On the lattice parameter a and density of crystals of space group P4/nmm that contain arsenic

Calculations with r2SCAN+SOC in the unnamed code gave the lattice parameter a and density listed here for 6 crystals of space group P4/nmm that contain arsenic.

```
crystal,a (Å),density (g/cm³)
NbSiAs,3.503,6.69
MoSiAs,3.461,7.17
ThAs2,4.102,8.73
Lu2BiAs,4.866,8.76
TaSiAs,3.500,9.77
WSiAs,3.474,10.30
```

The lattice parameter a and the density did not appear to be related in any clear way here. MoSiAs and WSiAs had nearly the same lattice parameter a, 3.461 Å and 3.474 Å, but clearly different density: 7.17 g/cm³ against 10.30 g/cm³.